Data brief on crystals that contain silver: formation energy, density and longitudinal speed of sound

This brief covers 17 crystals that contain silver. The formation energy, density and longitudinal speed of sound in the table come from my MACE-MPA-0 calculations in MACE.

```
crystal,structure,formation energy (eV/atom),density (g/cm³),longitudinal speed of sound (km/s)
AgMo,P2_1/m,0.4080,10.0,4.469
VAg3,Cu3Au type,0.3693,8.8,3.416
AgIrW2,Pmm2,0.2792,17.8,4.659
Al2Ni2Cu3Ag3,Pm,0.0849,8.0,4.435
Ni2AgSn,Pmm2,0.0122,9.5,4.119
AgIrGe2,Pmn2_1,-0.0147,10.8,3.943
Ag2AuSn,Pmm2,-0.0562,11.3,2.837
CuAg3SO,R3m,-0.1982,5.8,3.414
Al2AgAu,Pm,-0.2209,8.5,3.903
TiAl2Ag,P4/mmm,-0.2968,5.5,6.226
LiAgB2Se4,I-4,-0.3103,5.0,4.329
AlCuAgPt,Pmmm,-0.3793,11.2,4.404
Cu3AgO2,R-3m,-0.4370,6.3,3.533
Hf4Al6AgAu,C2/m,-0.4484,9.3,5.245
NaAl2Ag3B2S8,C2,-0.5944,3.7,5.141
Cs2CuAgO2,C2/m,-0.9612,4.5,2.370
TaAg2AsO6,R-3,-1.4586,8.2,5.938
```

The highest longitudinal speed of sound in the table belongs to TiAl2Ag, at 6.226 km/s, and the lowest to Cs2CuAgO2, at 2.370 km/s. I find no clear link between the formation energy and the longitudinal speed of sound for these crystals. For the 6 entries that contain aluminium, the mean longitudinal speed of sound comes to 4.892 km/s. For the others it is 3.912 km/s.